Listed below are transverse speed of sound, lattice parameter a, longitudinal speed of sound and formation energy of 8 crystals with the cubic perovskite structure. All values were calculated with optB88-vdW using SIESTA.

```
crystal  transverse speed of sound (km/s)   a (Å)  longitudinal speed of sound (km/s)  formation energy (eV/atom)
KPbCl3                              1.652  5.6709                                3.38                       -1.69
BaTaO3                              3.407  4.1152                                6.04                       -3.40
CaTaO3                              3.149  4.0099                                6.44                       -3.25
KHgCl3                              1.734  5.3258                                3.59                       -1.45
RbHgBr3                             1.461  5.5837                                3.00                       -1.42
LaGaO3                              3.913  3.9213                                6.78                       -2.93
GaBiO3                              3.223  3.9139                                5.73                       -1.55
SrTaO3                              3.367  4.0506                                6.25                       -3.38
```

- Of all entries, LaGaO3 has the highest longitudinal speed of sound (6.78 km/s) and RbHgBr3 the lowest (3.00 km/s).
- Broadly, longitudinal speed of sound rises with transverse speed of sound.
- An exception is BaTaO3. Its transverse speed of sound, 3.407 km/s, is higher than that of CaTaO3, 3.149 km/s, but its longitudinal speed of sound, 6.04 km/s, is lower than the 6.44 km/s of CaTaO3.
- The longitudinal speed of sound falls at every step of CaTaO3 6.44 km/s, SrTaO3 6.25 km/s, BaTaO3 6.04 km/s, where a single element is replaced by the next one down its group.
- The 5 crystals that contain oxygen have a mean longitudinal speed of sound of 6.25 km/s, the others one of 3.32 km/s.